# Computed refractive index and band gap of selected crystals that contain oxygen

The following refractive index and band gap of 10 crystals that contain oxygen come from calculations I ran in VASP 6.6.1 with PBE.

| crystal | structure | long-wavelength refractive index | band gap (eV) |
|---|---|---|---|
| Mg4Al6SO12 | I-43m | 1.66 | 4.083 |
| Mg3BeO4 | Cm | 1.75 | 3.742 |
| SnPbBi2O6 | R-3 | 2.41 | 1.717 |
| Si2N2O | Cmc2_1 | 1.83 | 4.920 |
| MgBe3O4 | Cm | 1.76 | 5.486 |
| ZrGeO4 | P4/nbm | 2.26 | 3.474 |
| RbCa4AsO3 | P-6m2 | 2.09 | 1.332 |
| LuVO4 | I4_1/a | 2.25 | 2.459 |
| La4S5O | Cm | 2.50 | 2.156 |
| SrCaTi2O6 | P4/mmm | 2.51 | 1.831 |

The band gap is largest for MgBe3O4 and smallest for RbCa4AsO3. Crystals with a larger band gap mostly have a lower refractive index. The tendency does not hold for La4S5O and RbCa4AsO3. Although La4S5O has the larger band gap, 2.156 eV compared with 1.332 eV, its refractive index of 2.50 is higher than the 2.09 of RbCa4AsO3. There is a further exception in my results. For Si2N2O I obtain a band gap of 4.920 eV and a refractive index of 1.83, whereas for Mg3BeO4 the values are 3.742 eV and 1.75. So Si2N2O has the larger band gap, yet its refractive index is higher than that of Mg3BeO4. Among the 3 entries that contain magnesium, the band gap averages 4.437 eV. The remaining crystals average 2.556 eV.